**Minimum direct gaps of crystals that contain indium**

This table holds calculated minimum direct gaps for 11 crystals that contain indium. The method was r2SCAN+D3(BJ), run in the unnamed code. Before these calculations, each crystal structure had been relaxed with PBE. Bear in mind that the mean atomic mass is not a computed value. The formula fixes it.

| crystal | minimum direct gap (eV) | mean atomic mass (u) |
|---|---|---|
| Ga3InAs4 (Cm) | 0.192 | 77.96 |
| ScInN2 (C2) | 2.244 | 46.95 |
| Ga3InP4 (Cm) | 1.317 | 55.99 |
| Y2ScInN4 (I-4m2) | 1.230 | 49.20 |
| GaIn2N3 (Cm) | 0.380 | 56.90 |
| AlIn5N6 (Cm) | 0.333 | 57.09 |
| In2O3 (C2/m) | 1.290 | 55.53 |
| AlGa2In3As3P3 (P31m) | 0.329 | 69.05 |
| AlGaIn2N4 (P3m1) | 0.881 | 47.80 |
| Sc2AlInN4 (Cm) | 1.963 | 35.97 |
| Ga3InN4 (Cm) | 1.207 | 47.50 |

Of all the crystals here, ScInN2 has the largest minimum direct gap: 2.244 eV. At the other end sits Ga3InAs4, with 0.192 eV. Here minimum direct gap and mean atomic mass mostly move in opposite directions. A larger minimum direct gap usually comes with a lower mean atomic mass. Ga3InP4 is an exception. Its minimum direct gap is larger than that of AlGaIn2N4 (1.317 eV against 0.881 eV). Yet its mean atomic mass is higher: 55.99 u against 47.80 u. Down one group the minimum direct gap follows no single direction: Ga3InN4 1.207 eV, Ga3InP4 1.317 eV, Ga3InAs4 0.192 eV.